Calculations with PBE in the unnamed plane-wave code supplied the elastic constant C11, maximum zone-centre phonon frequency without LO shift and Poisson's ratio shown below for 10 crystals that contain scandium.

| crystal | C11 (GPa) | max. phonon at Γ, no LO shift (cm⁻¹) | Poisson's ratio |
|---|---|---|---|
| MgScTlAg (F-43m) | 81.6 | 199 | 0.314 |
| NaLiSc2Te4 (P4/mmm) | 88.5 | 246 | 0.267 |
| ScInO3 (R32) | 274.2 | 592 | 0.320 |
| YSc4N5 (R-3m) | 379.8 | 611 | 0.197 |
| Sc4InN5 (I4/mmm) | 390.9 | 617 | 0.214 |
| Sc2AlInO6 (R3) | 308.2 | 628 | 0.307 |
| YSc3AlN5 (R3m) | 369.9 | 653 | 0.228 |
| Sc3Al2GaN6 (R3) | 255.2 | 660 | 0.319 |
| ScAl2GaO6 (R3) | 367.3 | 669 | 0.288 |
| Sc4GaN5 (I4/mmm) | 400.7 | 674 | 0.207 |

The Poisson's ratio ranges from 0.197 for YSc4N5 to 0.320 for ScInO3. There is a general tendency for the Poisson's ratio to be lower in crystals with a higher elastic constant C11. One exception is ScInO3: its elastic constant C11 of 274.2 GPa is higher than the 81.6 GPa of MgScTlAg, but its Poisson's ratio, 0.320, is higher than that of MgScTlAg, 0.314. A mean Poisson's ratio of 0.233 is found for the 5 crystals that contain nitrogen, and one of 0.299 for the remainder.